## Fermi velocity and net spin moment per atom for a set of crystals that contain magnesium

Below are Fermi velocity and net spin moment per atom for 10 crystals that contain magnesium. These are calculated values, obtained with PBEsol in VASP.

| crystal | structure | mean Fermi velocity (×10⁵ m/s) | net moment per atom (μB) |
|---|---|---|---|
| Mg3Mn | Cu3Au type | 4.65 | 0.880 |
| LaMg2Mn | P4/mmm | 3.31 | 0.896 |
| MgCoAsCl | P3m1 | 2.69 | 0.458 |
| MgCoO2 | P4/mmm | 2.63 | 0.383 |
| MgMnBi | half-Heusler | 2.48 | 1.238 |
| MgCo | WC type | 2.43 | 0.625 |
| MgMn2Co | F-43m | 1.56 | 1.770 |
| TmMg3 | Cu3Au type | 1.50 | 0.321 |
| LaCeMg2 | Heusler | 1.13 | 0.223 |
| MgFeTe2 | P-4m2 | 0.67 | 0.990 |

For MgMn2Co the net spin moment per atom is 1.770 μB, the largest value here. For LaCeMg2 it is 0.223 μB, the smallest value. In this table the net spin moment per atom and the Fermi velocity show no clear relation.